Below are the maximum gap near the Fermi level and substitution energy of 10 point defects in crystals that contain zirconium. All values were calculated with PBEsol in VASP.

\begin{tabular}{lrrrr}
\hline
crystal & crystal structure & defect & max. gap near the Fermi level (eV) & substitution energy (eV) \\
\hline
ZrCdN2 & R-3m & S-doped, cell of 28 atoms & 1.763 & 0.678 \\
Ba2ZrO4 & I4/mmm & Hf-doped, cell of 35 atoms & 3.122 & -0.473 \\
Zr3HfO8 & Pmm2 & Ti-doped, cell of 24 atoms & 3.357 & 1.432 \\
ZrO2 & P4\_2/nmc & Re-doped, cell of 48 atoms & 2.345 & 8.428 \\
Ba2ZrSnO6 & P4/mmm & Lu-doped, cell of 30 atoms & 1.848 & 1.380 \\
ZrPtGe & half-Heusler & Lu-doped, cell of 24 atoms & 1.206 & 0.514 \\
Zr2SiGeO8 & I-4 & Y-doped, cell of 24 atoms & 4.123 & 2.059 \\
ZrTiPb2O6 & P4mm & Bi-doped, cell of 40 atoms & 0.685 & 8.285 \\
ZrHfS4 & P2\_1/m & Sb-doped, cell of 24 atoms & 0.656 & 4.821 \\
ZrHfSi2O8 & I-4m2 & Ga-doped, cell of 36 atoms & 4.658 & 5.995 \\
\hline
\end{tabular}

In this set, the maximum gap near the Fermi level did not follow the substitution energy in any recognisable pattern. All defects were treated as neutral, with energies referred to exchange of atoms with the pure elements.